The table below collects the maximum shift of a host atom and defect formation energy of 11 point defects in crystals that contain germanium, all of them calculated with PET-OMAD-S in UPET.

| crystal | crystal structure | defect | max. shift of a host atom (Å) | defect formation energy (eV) |
|---|---|---|---|---|
| Si2Ge5C | P3m1 | Ge-on-C antisite, −0.5% biaxial strain in the (0001) plane, cell of 32 atoms | 0.34 | -1.9 |
| Si7Ge | Amm2 | Li interstitial, cell of 33 atoms | 0.09 | 0.1 |
| SiGe2Pb | R3m | Pb-on-Si antisite, cell of 28 atoms | 0.29 | 0.2 |
| Ge6TeSe5 | Cm | Ge vacancy (site 4 of 4), cell of 35 atoms | 0.23 | 0.3 |
| SiGe2Sn | Cm | Sn-on-Ge antisite (site 2 of 4), cell of 32 atoms | 0.14 | 0.3 |
| TiTa2Si4Ge2 | C2 | Ti-on-Si antisite (next to 5 Si, 2 Ta and 3 Ti), cell of 27 atoms | 0.12 | 0.9 |
| Si14GePb | P-42m | Cu interstitial, cell of 33 atoms | 0.15 | 1.4 |
| ZrGeSb | P4/nmm | Ge vacancy, cell of 23 atoms | 0.05 | 2.3 |
| Pd2Pt2Si3Ge | Pm | Si interstitial, cell of 33 atoms | 1.83 | 2.6 |
| SiGe2 | I-4m2 | Ge vacancy (next to 4 Si), cell of 29 atoms | 0.48 | 3.1 |
| SiGe | Cm | Ge interstitial, cell of 33 atoms | 0.23 | 3.3 |

As far as this set of crystals is concerned, the maximum shift of a host atom gives no clear indication of the defect formation energy. Of the crystals listed, the Si interstitial in Pd2Pt2Si3Ge has the largest maximum shift of a host atom, 1.83 Å, and the Ge vacancy in ZrGeSb the smallest, at 0.05 Å.